Calculated band gaps of crystals that contain oxygen

Below we give the band gaps for 10 crystals that contain oxygen, as calculated with PBE+D4 in CP2K. A preceding relaxation with PBE provides the crystal structures used here. We derive the mean atomic mass from each formula, independently of the calculations.

| crystal | band gap (eV) | mean atomic mass (u) |
|---|---|---|
| Sr4As2O (I4/mmm) | 1.3 | 74 |
| CaCO3 (Pnma) | 4.7 | 20 |
| AlInHgSe2O2 (C2) | 0.8 | 76 |
| GaCuO2 (P6_3/mmc) | 0.6 | 41 |
| Na3AuO2 (R-3c) | 2.1 | 50 |
| AlInO3 (R-3c) | 2.0 | 38 |
| MgZnO2 (P-4m2) | 1.8 | 30 |
| Al2GaInO6 (Cm) | 2.5 | 33 |
| NaAuO2 (C2/m) | 1.0 | 63 |
| AlGaO3 (R-3) | 3.7 | 29 |

The table spans band gap values between 0.6 eV, for GaCuO2, and 4.7 eV, for CaCO3. A higher mean atomic mass mostly goes with a smaller band gap in this set. One exception is Sr4As2O: its mean atomic mass is higher than that of GaCuO2 (74 u against 41 u), yet its band gap is larger (1.3 eV against 0.6 eV).